**Crystals of three elements: formation energy, density and volume per atom**

Calculations with PBE, performed in VASP, provide the formation energy, density and volume per atom of the 12 crystals of three elements tabulated below. Unlike the other columns, the mean atomic mass is derived from the formula alone and not from the calculations.

| crystal | formation energy (eV/atom) | density (g/cm³) | mean atomic mass (u) | volume per atom (Å³) |
|---|---|---|---|---|
| GeSiC2 (P4/mmm) | 0.920 | 5.4 | 31.18 | 9.5 |
| Sc6AlN7 (R-3m) | -1.782 | 4.2 | 28.20 | 11.1 |
| Li2AgF3 (C2/m) | -2.216 | 4.4 | 29.79 | 11.2 |
| GaAgO2 (I-42d) | -1.162 | 6.2 | 52.40 | 14.1 |
| SrCdF4 (P4/mmm) | -3.039 | 5.0 | 46.00 | 15.3 |
| TiTa3Si4 (Fmmm) | -0.311 | 9.4 | 87.88 | 15.6 |
| Ba2In2O5 (Ima2) | -2.045 | 6.1 | 64.92 | 17.7 |
| In7Cu4Sn (P-43m) | -0.014 | 7.4 | 98.05 | 21.9 |
| Tl2HCl (P4/mbm) | -0.265 | 7.2 | 111.30 | 25.8 |
| In5AsP4 (Imm2) | -0.233 | 4.7 | 77.29 | 27.0 |
| CaSc2Si2 (P4mm) | -0.269 | 2.1 | 37.23 | 29.9 |
| AlIn4Sb5 (Cm) | -0.128 | 5.2 | 109.51 | 35.1 |

Of all crystals listed, TiTa3Si4 shows the highest density (9.4 g/cm³). At the other end of the range stands CaSc2Si2, with 2.1 g/cm³. The data suggest that density and mean atomic mass are linked, in the sense that a higher mean atomic mass is mostly found together with a higher density. The trend does not hold for all pairs. The density of GeSiC2 is higher than that of In5AsP4 (5.4 g/cm³ against 4.7 g/cm³), but its mean atomic mass is lower (31.18 u against 77.29 u). In5AsP4 has the heavier atoms, yet it is less dense than GeSiC2. Its atoms take up more room (27.0 Å³ against 9.5 Å³ per atom), and that accounts for the difference in density. Another case of this kind concerns GaAgO2 and AlIn4Sb5. The density of GaAgO2, at 6.2 g/cm³, is higher than the 5.2 g/cm³ found for AlIn4Sb5. Nevertheless, its mean atomic mass is lower, with 52.40 u compared with 109.51 u. The comparison between AlIn4Sb5 and GaAgO2 shows that atomic mass alone does not determine density. The atoms of AlIn4Sb5 occupy more volume, at 35.1 Å³ per atom as opposed to 14.1 Å³, and this is why AlIn4Sb5 is the less dense crystal despite its heavier atoms. As is usual for PBE, the volumes are expected to be slightly larger than measured ones and the densities slightly smaller.